We calculated band gaps for 9 crystals of space group I-4m2 that contain phosphorus. The runs used r2SCAN+rVV10 in VASP. Results are in the table. All geometries come from a prior relaxation with PBEsol. Mean atomic mass comes from the chemical formula, not from the calculations.

```json
[
  {"crystal": "Al2Ga2InP5", "mean atomic mass (u)": 46, "band gap (eV)": 1.6},
  {"crystal": "Al5As3P2", "mean atomic mass (u)": 42, "band gap (eV)": 1.7},
  {"crystal": "Ga5SbAs2P2", "mean atomic mass (u)": 68, "band gap (eV)": 0.9},
  {"crystal": "Al5SbAs2P2", "mean atomic mass (u)": 47, "band gap (eV)": 1.2},
  {"crystal": "AlGa4As4P", "mean atomic mass (u)": 64, "band gap (eV)": 1.4},
  {"crystal": "LaGdP2O8", "mean atomic mass (u)": 41, "band gap (eV)": 4.8},
  {"crystal": "Ga3Sb2P", "mean atomic mass (u)": 81, "band gap (eV)": 0.5},
  {"crystal": "Ga2InBi2P", "mean atomic mass (u)": 117, "band gap (eV)": 0.0},
  {"crystal": "In5SbAs2P2", "mean atomic mass (u)": 91, "band gap (eV)": 0.2}
]
```

The trend is negative. Crystals whose band gap is larger usually show a lower mean atomic mass. AlGa4As4P and Al5SbAs2P2 go against this. AlGa4As4P has the larger band gap (1.4 eV against 1.2 eV), yet its mean atomic mass is higher: 64 u against 47 u. LaGdP2O8 has the largest band gap in the table, at 4.8 eV. Ga2InBi2P has the smallest, at 0.0 eV. The series Al5SbAs2P2 1.2 eV, Ga5SbAs2P2 0.9 eV, In5SbAs2P2 0.2 eV replaces one element by the next one down its group. Each step lowers the band gap.